**Calculated band gaps of crystals that contain caesium**

For 20 crystals that contain caesium, the table gives the band gaps as obtained from PBEsol calculations carried out with FLEUR. The atomic positions and cell shapes had already been relaxed with PBE before the present calculations. Unlike the other columns, the mean atomic mass needs no calculation. It is fixed by the formula alone.

```json
[
  {"crystal": "Cs2Pt", "structure": "P6_3/mmc", "mean atomic mass (u)": 153.63, "band gap (eV)": 1.621},
  {"crystal": "CsPbI3", "structure": "cubic perovskite", "mean atomic mass (u)": 144.16, "band gap (eV)": 1.409},
  {"crystal": "CsSnPbI5", "structure": "Fmmm", "mean atomic mass (u)": 136.66, "band gap (eV)": 1.708},
  {"crystal": "CsI", "structure": "CsCl type", "mean atomic mass (u)": 129.91, "band gap (eV)": 3.521},
  {"crystal": "Cs2AgSbI6", "structure": "P4/mmm", "mean atomic mass (u)": 125.69, "band gap (eV)": 0.000},
  {"crystal": "Cs4I3Br", "structure": "Im-3m", "mean atomic mass (u)": 124.03, "band gap (eV)": 3.588},
  {"crystal": "CsGeI3", "structure": "cubic perovskite", "mean atomic mass (u)": 117.25, "band gap (eV)": 0.615},
  {"crystal": "CsCaYTe3", "structure": "Cmcm", "mean atomic mass (u)": 107.45, "band gap (eV)": 1.421},
  {"crystal": "Cs2PtBr6", "structure": "Fm-3m", "mean atomic mass (u)": 104.48, "band gap (eV)": 1.387},
  {"crystal": "CsRbCa2Y2Te6", "structure": "Amm2", "mean atomic mass (u)": 103.50, "band gap (eV)": 1.389},
  {"crystal": "Cs5RbBr6", "structure": "P2/m", "mean atomic mass (u)": 102.45, "band gap (eV)": 4.005},
  {"crystal": "CsSnBr3", "structure": "cubic perovskite", "mean atomic mass (u)": 98.27, "band gap (eV)": 0.598},
  {"crystal": "Cs2InCuBr6", "structure": "Fm-3m", "mean atomic mass (u)": 92.36, "band gap (eV)": 0.000},
  {"crystal": "Cs2LiInBr6", "structure": "Fm-3m", "mean atomic mass (u)": 86.70, "band gap (eV)": 1.482},
  {"crystal": "CsZr2P2", "structure": "I4/mmm", "mean atomic mass (u)": 75.46, "band gap (eV)": 0.000},
  {"crystal": "Cs2InAgCl6", "structure": "Fm-3m", "mean atomic mass (u)": 70.12, "band gap (eV)": 0.912},
  {"crystal": "Cs2LiLuCl6", "structure": "Fm-3m", "mean atomic mass (u)": 66.04, "band gap (eV)": 5.234},
  {"crystal": "Cs2LiLaCl6", "structure": "Fm-3m", "mean atomic mass (u)": 62.44, "band gap (eV)": 4.505},
  {"crystal": "CsTi2P2", "structure": "I4/mmm", "mean atomic mass (u)": 58.12, "band gap (eV)": 0.000},
  {"crystal": "CsLiCl2", "structure": "P4/nmm", "mean atomic mass (u)": 52.69, "band gap (eV)": 4.888}
]
```

CsPbI3 and CsRbCa2Y2Te6 have nearly the same band gap (1.409 eV and 1.389 eV), but clearly different values of mean atomic mass, 144.16 u and 103.50 u. Knowing the band gap of a crystal in this table tells us little about its mean atomic mass. Among the entries, 4 crystals contain lithium. Their band gap averages 4.027 eV, while the others average 1.386 eV.